# Computed lattice parameter a, minimum direct gap and density for crystals of space group P3m1 that contain selenium

The table lists the lattice parameter a, minimum direct gap and density of 7 crystals of space group P3m1 that contain selenium. All values were calculated with WC in Quantum ESPRESSO.

```
crystal     a (Å)  minimum direct gap (eV)  density (g/cm³)
MgPbSeS     4.277                    1.722              4.7
MgZnSeS     3.969                    1.581              3.7
Zn3CdSe4    4.044                    0.743              5.5
ZnCdSeS     4.012                    0.600              5.1
HgPbSe2     4.348                    0.517              7.0
Zn6TeSe3S2  3.972                    0.214              5.1
MgHgSe2     4.295                    0.203              5.8
```

The largest lattice parameter a belongs to HgPbSe2 (4.348 Å), the smallest lattice parameter a to MgZnSeS (3.969 Å). As a rule, a higher density comes with a larger lattice parameter a here, with some exceptions.

The tendency does not hold for ZnCdSeS and MgPbSeS. With 5.1 g/cm³, ZnCdSeS has a higher density than MgPbSeS (4.7 g/cm³), while its lattice parameter a, 4.012 Å, is smaller than that of MgPbSeS (4.277 Å). Crystals that contain zinc (4 of them) average 3.999 Å in lattice parameter a, against 4.307 Å for the remainder.